## Survey of formation energy, maximum atomic spin moment and volume per atom in crystals that contain oxygen

Using VASP 6.6.1 with PBE+U, we computed the formation energy, maximum atomic spin moment and volume per atom for a set of 8 crystals that contain oxygen, listed in the table that follows. One column, the mean atomic mass, is simply worked out from the formula rather than calculated.

| crystal | structure | mean atomic mass (u) | formation energy (eV/atom) | max. spin moment of an atom (μB) | volume per atom (Å³) |
|---|---|---|---|---|---|
| NaVPbO4 | Pnma | 49.30 | -2.154 | 0.0 | 16.08 |
| LiNiRhO4 | Imma | 33.22 | -1.450 | 1.6 | 10.79 |
| Sr2GdMoO6 | P2_1/c | 52.44 | -3.067 | 6.8 | 14.59 |
| EuBiClO2 | Cmcm | 85.68 | -2.407 | 6.7 | 20.73 |
| MnAg2Se2O8 | C2/c | 42.82 | -1.146 | 4.6 | 14.94 |
| V2AgO4 | Pmma | 39.11 | -2.026 | 1.9 | 14.39 |
| Ba3MnHgO6 | R-3c | 69.41 | -2.358 | 3.2 | 16.34 |
| Ba4Sc2Fe2O9 | Fmmm | 52.64 | -2.955 | 3.6 | 16.77 |

Crystals with a higher mean atomic mass mostly have a lower formation energy, though the trend is not strict. Compare EuBiClO2 with Sr2GdMoO6: the mean atomic mass is higher for EuBiClO2 (85.68 u against 52.44 u), while the formation energy is higher (-2.407 eV/atom against -3.067 eV/atom). The highest formation energy belongs to MnAg2Se2O8 and the lowest formation energy to Sr2GdMoO6, with -1.146 eV/atom and -3.067 eV/atom respectively.